For 8 crystals that contain oxygen, the mean nearest-neighbour distance, band gap and density below were calculated with PBE using VASP.

| crystal | structure | mean nearest-neighbour distance (Å) | band gap (eV) | density (g/cm³) |
|---|---|---|---|---|
| ZnCoO2 | R-3m | 2.145 | 0.000 | 6.6 |
| NiCO3 | R-3c | 1.456 | 0.968 | 4.3 |
| Sr2TiSnO6 | Amm2 | 2.097 | 2.389 | 5.5 |
| NaLuTi2O6 | Amm2 | 1.959 | 2.489 | 5.5 |
| LiTi2BiO6 | Pmm2 | 1.918 | 2.656 | 4.9 |
| TiO2 | P6_3/mmc | 1.819 | 3.245 | 1.8 |
| Ba2HfO4 | I4/mmm | 2.271 | 3.451 | 7.2 |
| ZrHf3O8 | C222 | 2.068 | 4.243 | 7.3 |

Density and mean nearest-neighbour distance tend to rise together: a higher density mostly means a larger mean nearest-neighbour distance. Against this, ZrHf3O8 has a higher density than ZnCoO2 (7.3 g/cm³ against 6.6 g/cm³) but a smaller mean nearest-neighbour distance (2.068 Å against 2.145 Å). The mean nearest-neighbour distance is largest for Ba2HfO4 and smallest for NiCO3, at 2.271 Å and 1.456 Å. Measured band gaps are usually larger than those calculated with PBE.